Computed volume per atom, density and formation energy for crystals that contain gallium

Using CP2K at the LDA level, we obtained the volume per atom, density and formation energy of 17 crystals that contain gallium, as listed below. Unlike the other columns, the mean atomic mass is obtained from the formula rather than from the calculations.

```
crystal      structure  mean atomic mass (u)  volume per atom (Å³)  density (g/cm³)  formation energy (eV/atom)
Al3GaO6             R3                 24.67                  8.61              4.8                      -3.071
Al3Ga2InN6        P31m                 34.94                 11.30              5.1                      -1.156
GaCuO2            P4mm                 41.32                 11.58              5.9                      -0.924
Ga2B2AsN3        P-6m2                 34.75                 13.49              4.3                       0.128
AlGa2InPN3          Pm                 44.28                 13.92              5.3                      -0.536
GaBP2            P-4m2                 35.62                 15.20              3.9                      -0.229
NaGaSeS            R3m                 50.94                 19.53              4.3                      -0.841
Ga7AsP6            R3m                 53.49                 20.05              4.4                      -0.409
AlGa2In2P5         R3m                 55.09                 21.79              4.2                      -0.353
Al3Ga3SbAs5       P3m1                 65.54                 23.19              4.7                      -0.364
AlGaBSb3            Cm                 78.80                 23.40              5.6                       0.281
Ga4SbAs3          Amm2                 78.18                 23.64              5.5                      -0.249
GaSe            P6_3mc                 74.35                 23.75              5.2                      -0.567
Al3GaBiAs3         R3m                 73.05                 24.28              5.0                      -0.280
GaInSeS         P6_3mc                 73.89                 24.44              5.0                      -0.592
GaTe             P-6m2                 98.66                 29.24              5.6                      -0.332
Ga2CdTe4           I-4                108.89                 30.77              5.9                      -0.343
```

Crystals with a larger volume per atom tend to have a higher mean atomic mass as well. One departure from this trend involves Al3GaBiAs3 and AlGaBSb3: although the volume per atom of Al3GaBiAs3 is larger (24.28 Å³ versus 23.40 Å³), its mean atomic mass, 73.05 u, is lower than that of AlGaBSb3, 78.80 u. Separating the 3 crystals that contain nitrogen from the rest gives mean volumes per atom of 12.90 Å³ and 21.39 Å³, respectively. Among the crystals listed, the largest volume per atom is found for Ga2CdTe4, at 30.77 Å³, while Al3GaO6 has the smallest, at 8.61 Å³.